Here we look at 7 crystals that contain beryllium. Their mean nearest-neighbour distance, band gap and density, as listed below, are results of calculations with BLYP, performed in VASP.

| crystal | mean nearest-neighbour distance (Å) | band gap (eV) | density (g/cm³) |
|---|---|---|---|
| BeS (zinc blende) | 2.13 | 3.487 | 2.28 |
| Be4SeS3 (P-43m) | 2.16 | 3.004 | 2.80 |
| Be2SeS (P-4m2) | 2.18 | 2.860 | 3.26 |
| Be4Se3S (P-43m) | 2.21 | 2.936 | 3.68 |
| BeSe (zinc blende) | 2.27 | 3.006 | 4.05 |
| NaBeAs (P6_3/mmc) | 2.55 | 1.348 | 2.99 |
| Mg3BeTe4 (P-43m) | 2.66 | 2.284 | 3.78 |

When we compare band gap and mean nearest-neighbour distance, we find that they tend to move in opposite directions: a larger band gap mostly goes with a smaller mean nearest-neighbour distance. Not every crystal fits this picture. For BeSe the band gap is 3.006 eV, which is larger than the 2.860 eV of Be2SeS, but for Be2SeS the mean nearest-neighbour distance is 2.18 Å, and that of BeSe, 2.27 Å, is larger.